**A comparison of defect formation energy and outward shift of the neighbours among point defects in crystals that contain nitrogen**

This screening covered 11 point defects in crystals that contain nitrogen. Their defect formation energy and outward shift of the neighbours were computed with r2SCAN in VASP and are collected in the table.

| crystal | crystal structure | defect | defect formation energy (eV) | mean outward shift of neighbours (Å) |
|---|---|---|---|---|
| B6PN5 | R3 | B vacancy (site 4 of 4), cell of 47 atoms | 5.033 | 0.29 |
| Sc4InN5 | R-3m | Sc vacancy (site 1 of 2), cell of 29 atoms | 10.250 | 0.15 |
| ScInN2 | P3m1 | In vacancy (site 2 of 3), cell of 35 atoms | 5.518 | 0.13 |
| ScAl3N4 | Pm-3m | N vacancy (next to 6 Al), cell of 31 atoms | 6.305 | 0.07 |
| YSc5N6 | P2/m | N vacancy (site 3 of 4), cell of 23 atoms | 4.066 | 0.06 |
| Al2GaB3N6 | P31m | Ga-on-Al antisite, cell of 36 atoms | 2.240 | 0.04 |
| Ti2NbCN2 | Amm2 | N-on-C antisite (next to 2 Nb and 4 Ti), cell of 24 atoms | −1.430 | 0.04 |
| ZrHf2CN2 | P-3m1 | N vacancy, cell of 23 atoms | 3.662 | 0.04 |
| Sc5Al3N8 | P-6m2 | N vacancy (site 2 of 5), cell of 47 atoms | 4.481 | 0.03 |
| SiGe5N8 | Pm | N vacancy (site 3 of 8), cell of 27 atoms | 2.963 | −0.11 |
| AlBN2 | R3m | B-on-Al antisite, cell of 28 atoms | 0.320 | −0.18 |

- On the whole, the higher the defect formation energy, the larger the outward shift of the neighbours.
- The N vacancy in SiGe5N8 goes against the trend when set beside the N-on-C antisite in Ti2NbCN2. Its defect formation energy is higher, 2.963 eV against −1.430 eV, while its outward shift of the neighbours is smaller, −0.11 Å against 0.04 Å.
- Of all the crystals in the table, the B vacancy in B6PN5 has the largest outward shift of the neighbours (0.29 Å) and the B-on-Al antisite in AlBN2 has the smallest outward shift of the neighbours (−0.18 Å).

The defect energies are given for neutral defects, with atoms exchanged with the pure elements.